## Calculated elastic constant C12, minimum optical phonon frequency, elastic constant C11 and elastic constant C13 for crystals that contain phosphorus

I calculated the elastic constant C12, minimum optical phonon frequency, elastic constant C11 and elastic constant C13 of 19 crystals that contain phosphorus with PET-OMAD-S in UPET, and the table below lists the results.

```
crystal,structure,C12 (GPa),min. optical phonon at Γ (cm⁻¹),C11 (GPa),C13 (GPa)
Ca2Mg4Bi3P,P3m1,28,43.11,71.27,23
Sc2PC2,I4/mmm,162,-296.38,217.48,32
Ga6Sb2AsP3,P3m1,40,33.51,113.46,34
AlGa5In2P8,P3m1,53,31.95,127.44,37
SiSnP2,I-42d,67,55.43,106.38,37
Ca2SiSnP4,I-4,53,52.44,127.15,38
Ga2In3AsP4,R3m,43,36.00,113.34,38
In5As2P2N,R3m,46,30.64,104.92,40
CaZn2P2,P-3m1,40,89.84,150.53,40
Zn3TlAs2P,P-6m2,58,-52.96,86.79,45
ScGaAsP,R3m,46,44.85,88.74,49
Cu2PbAsP,P4mm,40,49.86,76.68,50
AlB3As2P2,R3m,59,87.16,223.76,53
AlGaBP3,P3m1,56,79.58,163.67,54
Ga2PN,R3m,64,95.31,178.70,64
Cd3Ag3AsP2,P-6,83,-80.33,103.02,68
NbP,I4_1md,153,169.91,290.22,121
NbP,NiAs type,114,179.49,237.62,149
CuPN2,I-42d,165,111.52,299.77,175
```

In this set the elastic constant C12 is lowest for Ca2Mg4Bi3P (28 GPa) and highest for CuPN2 (165 GPa). Crystals with a higher elastic constant C11 mostly have a higher elastic constant C12 as well, though not without exceptions. Compare CaZn2P2 with Zn3TlAs2P: the first has the higher elastic constant C11 (150.53 GPa against 86.79 GPa) and still the lower elastic constant C12 (40 GPa against 58 GPa).

A negative value in this table of phonon frequencies stands for an imaginary frequency. I take that to mean the structure is not stable in this form.